For 6 sheets that contain iodine, I calculated electron affinity and band gap with r2SCAN+D3(BJ) in VASP, and the table collects them. All calculations start from structures already relaxed with PBE+D3(BJ).

```
crystal          form  electron affinity (eV)  band gap (eV)
CdGeI6       3 layers                   6.055            0.2
NdIO     single layer                   4.873            1.6
BiSbI6       3 layers                   3.886            2.4
SnPb3I8  single layer                   3.630            2.6
PbI2     single layer                   3.601            3.0
MgI2     single layer                   2.433            4.2
```

The ranking by band gap is the exact reverse of the ranking by electron affinity here. For CdGeI6 the band gap is 0.2 eV, the smallest in the set, whereas MgI2 reaches 4.2 eV, the largest.